### A comparison of density of states near the Fermi level, work function and surface energy in films that contain iridium

For this report, 14 films that contain iridium were studied. Their density of states near the Fermi level, work function and surface energy, as calculated with PBEsol in Quantum ESPRESSO 7.5, are shown in the table.

<table>
<tr><th>crystal</th><th>crystal structure</th><th>film</th><th>DOS within 0.2 eV of the Fermi level (states/eV per atom)</th><th>work function (eV)</th><th>surface energy (J/m²)</th></tr>
<tr><td>LaIrSi3(100)</td><td>I4mm</td><td>6.4 Å</td><td>0.4</td><td>4.071</td><td>1.43</td></tr>
<tr><td>IrRuSi4(11-20)</td><td>R-3m</td><td>7.6 Å</td><td>0.5</td><td>4.888</td><td>1.58</td></tr>
<tr><td>Al3Ir(11-20)</td><td>R-3m</td><td>7.2 Å</td><td>0.5</td><td>4.375</td><td>1.70</td></tr>
<tr><td>IrTe2(010)</td><td>C2/m</td><td>6.0 Å</td><td>0.6</td><td>4.980</td><td>1.11</td></tr>
<tr><td>TiIrSi2(010)</td><td>Pmc2_1</td><td>13.9 Å</td><td>0.6</td><td>4.764</td><td>1.83</td></tr>
<tr><td>Mn2CoIrGe2(11-20)</td><td>P-6m2</td><td>6.2 Å</td><td>0.8</td><td>4.795</td><td>1.74</td></tr>
<tr><td>ZrIr2MoSi2(010)</td><td>Pmc2_1</td><td>7.2 Å</td><td>0.9</td><td>3.961</td><td>2.77</td></tr>
<tr><td>LiIr(11-20)</td><td>WC type</td><td>6.6 Å</td><td>1.0</td><td>3.639</td><td>2.17</td></tr>
<tr><td>IrMo(11-20)</td><td>WC type</td><td>5.5 Å</td><td>1.1</td><td>4.590</td><td>3.35</td></tr>
<tr><td>PtIr4(110)</td><td>I4/m</td><td>12.9 Å</td><td>1.1</td><td>5.206</td><td>3.37</td></tr>
<tr><td>CuIr2(101)</td><td>I4/mcm</td><td>5.3 Å</td><td>1.2</td><td>5.178</td><td>1.92</td></tr>
<tr><td>IrRu(110)</td><td>P4/mmm</td><td>5.7 Å</td><td>1.4</td><td>5.250</td><td>3.57</td></tr>
<tr><td>PtIr(010)</td><td>Pmmn</td><td>11.6 Å</td><td>1.4</td><td>5.701</td><td>2.84</td></tr>
<tr><td>Co2PtIr(100)</td><td>I-4m2</td><td>7.3 Å</td><td>1.5</td><td>5.178</td><td>2.77</td></tr>
</table>

- When the crystals are compared, those with a higher density of states near the Fermi level usually also show a higher surface energy, though there may be exceptions.
- Co2PtIr(100) departs from this tendency: its density of states near the Fermi level is higher than that of PtIr4(110) (1.5 states/eV per atom against 1.1 states/eV per atom), yet its surface energy is lower (2.77 J/m² against 3.37 J/m²).
- A mean density of states near the Fermi level of 1.3 states/eV per atom is found for the 3 crystals that contain platinum, while the other crystals have a mean of 0.8 states/eV per atom.
- Among these crystals, the density of states near the Fermi level is highest for Co2PtIr(100) (1.5 states/eV per atom) and lowest for LaIrSi3(100) (0.4 states/eV per atom).